## Calculated volume per atom and density of crystals of three elements

Using r2SCAN as implemented in the unnamed code, we computed the volume per atom and density of 7 crystals of three elements. The table below summarizes these values. No calculation is needed for the mean atomic mass, which follows from the formula of each crystal.

| crystal | structure | volume per atom (Å³) | density (g/cm³) | mean atomic mass (u) |
|---|---|---|---|---|
| Ta3MoN4 | P-6m2 | 10.60 | 13.6 | 86.85 |
| LuTaN2 | P6_3/mmc | 11.55 | 13.8 | 95.98 |
| CoCu5Sn2 | Pmm2 | 13.64 | 9.3 | 76.76 |
| GaAl3As4 | Pm-3m | 18.42 | 5.1 | 56.29 |
| HgPbS2 | I4/mcm | 23.05 | 8.5 | 117.98 |
| SnPb3O | Pm-3m | 25.70 | 9.8 | 151.26 |
| Al3InSb4 | Pmm2 | 30.77 | 4.6 | 85.35 |

The volume per atom and the density largely run against each other, so a larger volume per atom mostly comes with a lower density. An exception is SnPb3O: its volume per atom is larger than that of GaAl3As4 (25.70 Å³ against 18.42 Å³), yet its density is higher (9.8 g/cm³ against 5.1 g/cm³). In SnPb3O the mean atomic mass is 151.26 u, while in GaAl3As4 it is 56.29 u. This difference accounts for the greater density of SnPb3O, even though its volume per atom is larger. The volume per atom ranges from 10.60 Å³ for Ta3MoN4 up to 30.77 Å³ for Al3InSb4.